**Distance to the site's neighbours and change in volume per atom of calcium-doped crystals**

The table lists distance to the site's neighbours and change in volume per atom for 9 calcium-doped crystals, all computed with SevenNet-0 in SevenNet.

| crystal | crystal structure | defect | mean distance to neighbours (Å) | change in volume (%) |
|---|---|---|---|---|
| Li3Bi | Fm-3m | Ca-doped, cell of 32 atoms | 3.202 | 5.15 |
| Mg8SiGe3 | Pm-3m | Ca-doped, cell of 24 atoms | 2.882 | 2.83 |
| Sc2ZnO4 | R3m | Ca-doped, cell of 28 atoms | 2.375 | 2.47 |
| LiC | Immm | Ca-doped, −1% biaxial strain in the (001) plane, cell of 64 atoms | 2.553 | 1.41 |
| LaLuO3 | P3m1 | Ca-doped, cell of 30 atoms | 2.329 | 1.35 |
| YCrO4 | I4_1/a | Ca-doped, cell of 24 atoms | 2.468 | 1.10 |
| Cs2NaInF6 | Fm-3m | Ca-doped, cell of 40 atoms | 2.315 | −0.08 |
| LaAlO3 | R-3c | Ca-doped, cell of 40 atoms | 2.719 | −0.43 |
| SrCd2As2 | P-3m1 | Ca-doped, cell of 30 atoms | 3.151 | −1.11 |

The change in volume per atom ranges from −1.11 % for Ca-doped SrCd2As2 to 5.15 % for Ca-doped Li3Bi. I see no consistent link between the distance to the site's neighbours and the change in volume per atom in these data.